**Maximum zone-centre phonon frequency without LO shift and volume per atom for a set of crystals of space group P4_32_12**

For 8 crystals of space group P4_32_12, the following table gives the maximum zone-centre phonon frequency without LO shift and volume per atom as calculated with PBE in VASP 6.6.1.

```
crystal  max. phonon at Γ, no LO shift (cm⁻¹)  volume per atom (Å³)
CO2                                      1214                 7.831
SiO2                                     1173                15.362
GeO2                                      889                15.775
TeO2                                      727                15.739
Si                                        494                18.359
TeS2                                      331                28.285
Ge                                        269                21.487
TeSe2                                     193                32.600
```

The maximum zone-centre phonon frequency without LO shift ranges from 193 cm⁻¹ for TeSe2 to 1214 cm⁻¹ for CO2. In most cases, a crystal with a larger volume per atom has a lower maximum zone-centre phonon frequency without LO shift. An exception is GeO2: its volume per atom of 15.775 Å³ is larger than that of TeO2 (15.739 Å³), while its maximum zone-centre phonon frequency without LO shift of 889 cm⁻¹ is higher than that of TeO2 (727 cm⁻¹). The mean maximum zone-centre phonon frequency without LO shift is 1001 cm⁻¹ among the 4 crystals that contain oxygen and 322 cm⁻¹ among the others.